Table: mean nearest-neighbour distance and surface energy of films with (11-20) faces that contain platinum

Listed below are the mean nearest-neighbour distance and surface energy of 8 films with (11-20) faces that contain platinum, as calculated with PET-MAD-S 1.6 in UPET 0.3.1.

| crystal | crystal structure | film | mean nearest-neighbour distance (Å) | surface energy (J/m²) |
|---|---|---|---|---|
| PdPtF6(11-20) | R-3 | 13.2 Å | 1.95 | 0.64 |
| CoPtSeO(11-20) | R3m | 6.1 Å | 1.99 | 0.98 |
| Li2Pt(11-20) | P6/mmm | 12.5 Å | 2.46 | 0.92 |
| PtTe(11-20) | R-3m | 4.0 Å | 2.51 | 0.90 |
| PtAs(11-20) | NiAs type | 5.8 Å | 2.51 | 0.80 |
| PdPtTe2(11-20) | R3m | 4.0 Å | 2.55 | 0.57 |
| PtRh(11-20) | R-3m | 6.8 Å | 2.62 | 2.33 |
| Ba2AuPtAs2(11-20) | P-6m2 | 8.8 Å | 2.72 | 0.69 |

PtRh(11-20) has the highest surface energy of all entries (2.33 J/m²), while PdPtTe2(11-20) has the lowest (0.57 J/m²). Knowing the mean nearest-neighbour distance of a crystal here does not tell you much about its surface energy.